Elastic constant C11 and mean nearest-neighbour distance of crystals with the rock-salt structure, a worked exercise

The table below lists the elastic constant C11 and mean nearest-neighbour distance of 11 crystals with the rock-salt structure, all calculated with MACE-MPA-0 in MACE 0.3.16.

| crystal | C11 (GPa) | mean nearest-neighbour distance (Å) |
|---|---|---|
| VC | 716 | 2.079 |
| GaN | 286 | 2.132 |
| HfN | 506 | 2.267 |
| BAs | 283 | 2.333 |
| TiP | 308 | 2.464 |
| NbP | 374 | 2.477 |
| LuS | 247 | 2.702 |
| YAs | 171 | 2.922 |
| PbS | 113 | 3.010 |
| NaBr | 38 | 3.022 |
| EuSe | 107 | 3.061 |

The largest mean nearest-neighbour distance in the table belongs to EuSe, at 3.061 Å, and the smallest to VC, at 2.079 Å. The elastic constant C11 and the mean nearest-neighbour distance broadly move in opposite directions: the crystals with a higher elastic constant C11 are, for the most part, those with a smaller mean nearest-neighbour distance. This does not hold for every pair. Although the elastic constant C11 of NbP (374 GPa) is higher than that of GaN (286 GPa), the mean nearest-neighbour distance of NbP is larger: 2.477 Å against 2.132 Å.